Calculated values of formation energy, volume per atom and density are reported here for 12 crystals of three elements. They were obtained with UPET 0.3.1 at the PET-OMAD-S level.

| crystal | formation energy (eV/atom) | volume per atom (Å³) | density (g/cm³) |
|---|---|---|---|
| Cu3TeC (Pmmm) | 0.5232 | 14.8 | 7.395 |
| GaBSb2 (R3m) | 0.2731 | 22.8 | 5.907 |
| Si6SnPb (R3m) | 0.2054 | 23.6 | 4.344 |
| Ta2SiC (P4/mmm) | 0.0320 | 13.8 | 12.097 |
| Al2BiAs (R3m) | -0.0940 | 27.1 | 5.174 |
| VAlRe2 (F-43m) | -0.1092 | 14.0 | 13.394 |
| GeSnTe2 (Fd-3m) | -0.1931 | 28.2 | 6.567 |
| GeSnS2 (Cmc2_1) | -0.3685 | 21.9 | 4.848 |
| Lu2ScGa9 (P-3m1) | -0.5192 | 17.4 | 8.133 |
| Mo6SbS8 (R-3) | -0.6959 | 17.7 | 5.975 |
| Li6AsP (P-6m2) | -0.7072 | 15.0 | 2.039 |
| HfTiSe4 (P-4m2) | -0.8805 | 21.9 | 6.847 |

Across the table, the formation energy is highest for Cu3TeC (0.5232 eV/atom) and lowest for HfTiSe4 (-0.8805 eV/atom). The data do not reveal any clear connection between the formation energy and the density.